The volume per atom and density of crystals of space group P4/mmm

The table below lists the volume per atom and density of 10 crystals of space group P4/mmm, as calculated with PBEsol in VASP. The mean atomic mass was determined from the chemical formula and not from the calculations.

\begin{tabular}{lrrr}
\hline
crystal & volume per atom (Å³) & density (g/cm³) & mean atomic mass (u) \\
\hline
WSnO5 & 10.0 & 9.1 & 54.65 \\
TiRh & 14.4 & 8.7 & 75.39 \\
La2In8Rh & 24.4 & 8.0 & 118.12 \\
LaBi2ClO4 & 17.5 & 7.8 & 82.04 \\
LiBi & 23.1 & 7.7 & 107.96 \\
MoSnO5 & 9.2 & 7.6 & 42.09 \\
ScPbBr5 & 26.6 & 5.8 & 93.10 \\
CoSi2 & 12.3 & 5.2 & 38.37 \\
LaMg2Si2 & 21.1 & 3.8 & 48.74 \\
MgSi & 16.9 & 2.6 & 26.20 \\
\hline
\end{tabular}

Crystals with a larger volume per atom tended to have a higher mean atomic mass as well. Compared with WSnO5, MgSi had a larger volume per atom, 16.9 Å³ against 10.0 Å³, and yet a lower mean atomic mass, 26.20 u against 54.65 u, contrary to the tendency. The 3 crystals that contain oxygen had a mean volume per atom of 12.2 Å³, compared with 19.8 Å³ for the others.